# Elastic constant C33 and elastic constant C13 of crystals that contain lutetium

Values of elastic constant C33 and elastic constant C13 for 14 crystals that contain lutetium. They were calculated in MACE with MACE-MPA-0.

```
crystal,structure,C33 (GPa),C13 (GPa)
La2LuScO6,P3m1,130,69
LuNbO4,I4_1/amd,223,81
LuScS3,R-3c,63,39
LuY2ScO6,P3m1,184,101
LuTaO4,I4_1/amd,250,89
LuCoCuP2,I-4m2,224,107
LuSc2N3,P-3m1,429,85
La5LuO9,R3,116,58
LuFeBC,P4mm,200,82
CsLuTi2O6,P4/mmm,353,106
Lu2ScGaS6,P-6m2,106,60
LuYSc2O6,R3,216,93
Lu2YSc3O9,P3m1,193,108
Lu2BiAs,R-3m,108,51
```

LuSc2N3 has the highest elastic constant C33 in the table, 429 GPa. LuScS3 has the lowest elastic constant C33, 63 GPa. A higher elastic constant C33 mostly goes with a higher elastic constant C13 in this table. An example that breaks the trend is LuSc2N3, whose elastic constant C33 of 429 GPa is higher than the 193 GPa of Lu2YSc3O9, but whose elastic constant C13 of 85 GPa is lower than the 108 GPa of Lu2YSc3O9. Not every crystal here is known to be makeable. Some are only hypothetical.